The table below lists the minimum direct gap and lattice parameter c I have calculated so far for 8 crystals of space group I-42d, using PBE+D3(BJ) in Quantum ESPRESSO. The column of mean atomic mass is derived from the formula of each crystal rather than calculated.

| crystal | mean atomic mass (u) | minimum direct gap (eV) | c (Å) |
|---|---|---|---|
| GaCuTe2 | 97.1 | 0.371 | 11.991 |
| GaCuSe2 | 72.8 | 0.164 | 11.094 |
| GaCuS2 | 49.3 | 0.848 | 10.496 |
| ZnCl2 | 45.4 | 3.971 | 10.358 |
| SiPbC2 | 64.8 | 1.481 | 9.373 |
| SiSnC2 | 42.7 | 1.306 | 9.250 |
| GeSiC2 | 31.2 | 1.542 | 8.917 |
| SiS2 | 30.7 | 2.992 | 8.767 |

Broadly, a crystal with a larger lattice parameter c also has a higher mean atomic mass in these results. The trend does not hold for GaCuS2 and SiPbC2. Although the lattice parameter c of GaCuS2 is larger (10.496 Å compared with 9.373 Å), its mean atomic mass of 49.3 u is lower than the 64.8 u of SiPbC2.